Each row of the table belongs to one of 10 crystals that contain phosphorus and shows its effective electron mass and minimum optical phonon frequency, as VASP calculates them with PBEsol.

| crystal | electron mass (mₑ) | min. optical phonon at Γ (cm⁻¹) |
|---|---|---|
| BPSe4 (I-4) | 0.84 | 71 |
| Sn2AsP (R3m) | 0.37 | 38 |
| AlGa2As2P (Cm) | 0.09 | 82 |
| Ga5SbAs2P2 (Cm) | 0.05 | 54 |
| MgGePN (P3m1) | 0.32 | 136 |
| CsCdP (P4/nmm) | 0.26 | 58 |
| LaAlP2 (P3m1) | 0.18 | 41 |
| YAlP2 (P3m1) | 0.55 | 52 |
| Al3GaAs3P (R3m) | 0.33 | 59 |
| BaZn2P2 (P-3m1) | 0.34 | 72 |

The effective electron mass does not follow the minimum optical phonon frequency in any clear way here. Of all entries, MgGePN has the highest minimum optical phonon frequency, at 136 cm⁻¹, and Sn2AsP the lowest minimum optical phonon frequency, at 38 cm⁻¹.